**Silicon-doped crystals that contain germanium: substitution energy and density of states near the Fermi level**

Below are the substitution energy and density of states near the Fermi level of 10 silicon-doped crystals that contain germanium. All values come from r2SCAN calculations run in the unnamed plane-wave code.

```
crystal	crystal structure	defect	substitution energy (eV)	DOS within 0.4 eV of the Fermi level (states/eV per atom)
NiPdGe	P4/nmm	Si-doped, cell of 24 atoms	-0.626	0.208
PdPtGe	Pm	Si-doped, cell of 27 atoms	-0.662	0.213
FeCo2Ge	Heusler	Si-doped, cell of 32 atoms	-0.817	0.250
Hf2Ge	I4/mcm	Si-doped, cell of 24 atoms	-0.204	0.386
ThRu2Ge2	I4/mmm	Si-doped, cell of 25 atoms	-0.655	0.433
Zr5Ge3	P6_3/mcm	Si-doped, cell of 32 atoms	0.007	0.494
BaIrGe	P4/nmm	Si-doped, cell of 48 atoms	-0.497	0.537
Zr5TaGe4	P4/m	Si-doped, cell of 30 atoms	-0.146	0.596
Cr3Ge2	P-6m2	Si-doped, cell of 30 atoms	-0.464	0.702
Ti4Co7Ge6	Im-3m	Si-doped, cell of 34 atoms	-0.677	0.728
```

Across these crystals, substitution energy does not follow density of states near the Fermi level in any obvious way. For density of states near the Fermi level, the range runs from 0.208 states/eV per atom for Si-doped NiPdGe up to 0.728 states/eV per atom for Si-doped Ti4Co7Ge6. Here the defects carry no charge, and the energies assume exchange of atoms with the pure elements.